**Computed change in volume per atom and distance to the site's neighbours across point defects in crystals that contain silicon**

The table below lists the change in volume per atom and distance to the site's neighbours of 14 point defects in crystals that contain silicon. I calculate all values with r2SCAN in GPAW 26.7.0.

```
crystal   crystal structure                      defect  change in volume (%)  mean distance to neighbours (Å)
TiSi2                  Cmcm                      25% Sb                15.316                           3.0948
NiPt3Si4                 Pm                      25% As                 4.192                           2.6592
SiGeSn2               P-4m2                      25% Sb                 3.743                           2.8456
SiO2                 rutile                     12.5% H                 3.570                           1.9346
NiSi                   Pmmn                      25% Al                 1.385                           2.4051
SiC                  P6_3mc  Zn-doped, cell of 32 atoms                 1.270                           2.0416
CaSi2                  R-3m  As-doped, cell of 24 atoms                 0.002                           2.5187
Si3Ge                    Cm                      25% As                -0.279                           2.4208
SiGe                  P-6m2                     4.17% P                -0.468                           2.3776
TaSi3C4                P3m1                     12.5% N                -1.117                           2.0378
BaSi2             CdI2 type                    16.7% Ta                -1.371                           2.7576
Si3Ge2                 C2/m                    8.33% Co                -1.635                           2.2649
NiPdSi2                Pmm2                       25% C                -2.132                           2.5440
Si7Sn9                   Cm                    11.1% Ga                -2.615                           2.4877
```

Between the change in volume per atom and the distance to the site's neighbours, this table shows no clear relation. Of all the crystals here, TiSi2 with 25% Sb comes out with the largest change in volume per atom (15.316 %), while Si7Sn9 with 11.1% Ga has the smallest (-2.615 %).